### Screening of crystals that contain phosphorus by minimum direct gaps

For this screening we calculated the minimum direct gaps of 13 crystals that contain phosphorus using RPBE as implemented in Quantum ESPRESSO, and the results are collected in the table. The crystal structures were relaxed beforehand with PBEsol. The column with the mean atomic mass needs no calculation, since it follows from the chemical formula.

```
crystal	mean atomic mass (u)	minimum direct gap (eV)
Ga4SbAs2P (Pmm2)	72.7	0.441
InP (zinc blende)	72.9	0.766
Mg3SbP (P3m1)	45.1	0.861
Al2BP3 (I-4m2)	26.3	1.054
CaCd2P2 (P-3m1)	65.4	1.056
AlInAsP (Cc)	61.9	1.377
Al2GaAs2P (P3m1)	50.8	1.535
AlGa2P3 (Cm)	43.2	1.673
AlGa2AsP2 (Imm2)	50.5	1.694
AlGa3P4 (P-4m2)	45.0	1.729
Al2InP3 (I-4m2)	43.6	1.887
Al2GaP3 (I-4m2)	36.1	1.943
Mg2P2O7 (C2/m)	20.2	6.061
```

Among these crystals, Mg2P2O7 has the largest minimum direct gap, at 6.061 eV, while Ga4SbAs2P has the smallest minimum direct gap, at 0.441 eV. The minimum direct gap and the mean atomic mass pull in opposite directions. A larger minimum direct gap usually means a lower mean atomic mass. An exception to this trend shows up with AlGa2AsP2 and Al2BP3. Although AlGa2AsP2 has the larger minimum direct gap of the two (1.694 eV against 1.054 eV), its mean atomic mass is higher, at 50.5 u against 26.3 u. AlInAsP and Mg3SbP break the pattern as well: AlInAsP has the larger minimum direct gap (1.377 eV against 0.861 eV), yet its mean atomic mass is higher than that of Mg3SbP (61.9 u against 45.1 u). Take Al2BP3 and CaCd2P2. Their minimum direct gap is almost the same, 1.054 eV and 1.056 eV, but the mean atomic mass comes out clearly different, 26.3 u and 65.4 u.